**Table of maximum shift of a host atom, defect formation energy and outward shift of the neighbours for point defects in crystals that contain nickel**

The values below are calculated, not measured. They give the maximum shift of a host atom, defect formation energy and outward shift of the neighbours of 11 point defects in crystals that contain nickel, from SevenNet-0 runs in SevenNet.

| crystal | crystal structure | defect | max. shift of a host atom (Å) | defect formation energy (eV) | mean outward shift of neighbours (Å) |
|---|---|---|---|---|---|
| YNi5 | P6/mmm | Y-on-Ni antisite (6-fold site), cell of 36 atoms | 0.25 | 3.3 | 0.14 |
| Co2NiSi6 | P-3m1 | Co-on-Si antisite (next to 4 Co), cell of 36 atoms | 0.24 | -0.5 | 0.19 |
| Al4NiCuW2 | P4/mmm | Ni-on-Cu antisite, cell of 32 atoms | 0.16 | -0.5 | 0.00 |
| NiCu2 | Immm | Cu vacancy, cell of 26 atoms | 0.15 | 1.0 | -0.03 |
| Ni2B | I4/mcm | Ni-on-B antisite, cell of 24 atoms | 0.14 | 2.3 | 0.10 |
| NiSe | NiAs type | Ni-on-Se antisite, cell of 32 atoms | 0.13 | 1.1 | 0.00 |
| CaAl2Ni3 | P6/mmm | Al-on-Ni antisite, cell of 36 atoms | 0.13 | 0.0 | 0.02 |
| Mn3Co2Ni7 | P2/m | Ni vacancy (site 4 of 5), cell of 23 atoms | 0.12 | 1.1 | -0.01 |
| MnNi3 | Cu3Au type | Ni vacancy, cell of 31 atoms | 0.07 | 1.0 | -0.01 |
| FeNi6Pt | Fm-3m | Ni-on-Pt antisite, cell of 32 atoms | 0.06 | 0.3 | -0.06 |
| MnFeCo3Ni3 | R-3m | Co-on-Fe antisite, cell of 32 atoms | 0.02 | 0.3 | -0.01 |

As a rule, the outward shift of the neighbours is larger where the maximum shift of a host atom is larger. The rule does not always hold. Compare the Cu vacancy in NiCu2 and the Ni-on-Se antisite in NiSe: maximum shift of a host atom 0.15 Å and 0.13 Å, outward shift of the neighbours -0.03 Å and 0.00 Å. Here the crystal with the larger maximum shift of a host atom has the smaller outward shift of the neighbours, against the trend. All defects here carry no charge. The energies assume that atoms are exchanged with the pure elements.